# Density of states near the Fermi level and work function for a set of films with (110) faces

The table below gives calculated values of the density of states near the Fermi level and work function for 11 films with (110) faces. All calculations used revPBE as implemented in GPAW 26.7.0. Each structure had been relaxed with PBEsol before the present calculations.

| crystal | crystal structure | film | DOS within 0.2 eV of the Fermi level (states/eV per atom) | work function (eV) |
|---|---|---|---|---|
| ZrHfC2(110) | P4/mmm | 9.3 Å | 0.2 | 3.799 |
| WSnTe2S2(110) | Imm2 | 16.1 Å | 0.3 | 4.668 |
| Al4Cu3Sn2(110) | – | 12 Å, Sn at the surface | 0.3 | 4.162 |
| In6Sn(110) | C2/m | 9.7 Å | 0.4 | 3.740 |
| AlNi(110) | – | 8 Å, Al at the surface | 0.5 | 4.624 |
| TiPdSi2(110) | Pmc2_1 | 8.8 Å | 0.5 | 4.401 |
| AlGaCo2(110) | P4/mmm | 8.0 Å | 0.7 | 4.738 |
| MgRh(110) | CsCl type | 13.1 Å | 0.7 | 4.088 |
| AlRu(110) | CsCl type | 12.6 Å | 0.9 | 4.582 |
| Mn2Fe3Rh5(110) | – | 10 Å, Mn at the surface | 0.9 | 4.427 |
| CsRb3(110) | Fm-3m | 16.0 Å | 1.0 | 2.123 |

AlGaCo2(110) shows the largest work function in the set, 4.738 eV, and CsRb3(110) the smallest, 2.123 eV. No clear relation between work function and density of states near the Fermi level is apparent in this table. Similar work functions do not guarantee similar densities of states near the Fermi level: Al4Cu3Sn2(110) and MgRh(110) have work functions of 4.162 eV and 4.088 eV but densities of states near the Fermi level of 0.3 states/eV per atom and 0.7 states/eV per atom.